### Calculated maximum zone-centre phonon frequency without LO shift and mean nearest-neighbour distance of crystals of space group I4/mmm that contain chlorine

The values below are calculated, not measured. They give the maximum zone-centre phonon frequency without LO shift and mean nearest-neighbour distance of 12 crystals of space group I4/mmm that contain chlorine, from PET-OMat-S runs in UPET 0.3.1.

| crystal | max. phonon at Γ, no LO shift (cm⁻¹) | mean nearest-neighbour distance (Å) |
|---|---|---|
| Na3AuCl4 | 194.39 | 2.79 |
| K3Cd2Cl7 | 238.95 | 2.78 |
| Tl2CdCl4 | 225.50 | 2.76 |
| K2CdCl4 | 233.04 | 2.75 |
| Ba2CuI2Cl4 | 300.18 | 2.69 |
| K3Co2Cl7 | 241.29 | 2.65 |
| Sr2CuI2Cl4 | 258.24 | 2.61 |
| Ca2CuI2Cl4 | 256.69 | 2.59 |
| Li3AuCl4 | 234.12 | 2.58 |
| Cu3AuCl4 | 235.72 | 2.52 |
| Sc2TiS4Cl2 | 375.25 | 2.43 |
| Mg3H2Cl4 | 1611.58 | 2.15 |

Na3AuCl4 has the largest mean nearest-neighbour distance in the table, 2.79 Å. Mg3H2Cl4 has the smallest, 2.15 Å. Crystals with a higher maximum zone-centre phonon frequency without LO shift mostly have a smaller mean nearest-neighbour distance. There are exceptions. Among the departures from this tendency is Ba2CuI2Cl4. Its maximum zone-centre phonon frequency without LO shift of 300.18 cm⁻¹ exceeds the 235.72 cm⁻¹ of Cu3AuCl4, whereas its mean nearest-neighbour distance (2.69 Å) is larger than the 2.52 Å found for Cu3AuCl4. Compare K3Co2Cl7 with Li3AuCl4 as well. Their maximum zone-centre phonon frequencies without LO shift are 241.29 cm⁻¹ and 234.12 cm⁻¹, so the maximum zone-centre phonon frequency without LO shift of K3Co2Cl7 is higher. Their mean nearest-neighbour distances are 2.65 Å and 2.58 Å. The mean nearest-neighbour distance of K3Co2Cl7 is thus larger, which again goes against the trend. The mean nearest-neighbour distance increases steadily along Ca2CuI2Cl4 2.59 Å, Sr2CuI2Cl4 2.61 Å, Ba2CuI2Cl4 2.69 Å. Here one element goes down a group of the periodic table.